## Calculated mean nearest-neighbour distance, energy above the bulk and band gap of sheets that contain sulfur

For 7 sheets that contain sulfur, the mean nearest-neighbour distance, energy above the bulk and band gap come from calculations with vdW-DF-C09 in SIESTA 5.4.2. The table collects them.

```
crystal	form	mean nearest-neighbour distance (Å)	energy above the bulk (J/m²)	band gap (eV)
GaS	single layer	2.359	0.395	2.700
ZrHf2S6	2 layers	2.537	0.470	0.929
InS	3 layers	2.547	0.390	1.191
Al2Ge2S5	2 layers	2.523	0.426	0.000
LuVS6	2 layers	2.295	0.523	0.000
TaSeS	2 layers	2.515	0.555	0.000
TaS2	4 layers	2.470	0.535	0.000
```

The band gap and the energy above the bulk tend to move in opposite directions. A larger band gap usually comes with a lower energy above the bulk. Compare GaS with InS. The band gap is 2.700 eV for GaS and 1.191 eV for InS. The energy above the bulk is 0.395 J/m² for GaS and 0.390 J/m² for InS, so it is higher for the crystal with the larger band gap. At the top of the range in energy above the bulk is TaSeS, with 0.555 J/m². At the bottom is InS, with 0.390 J/m².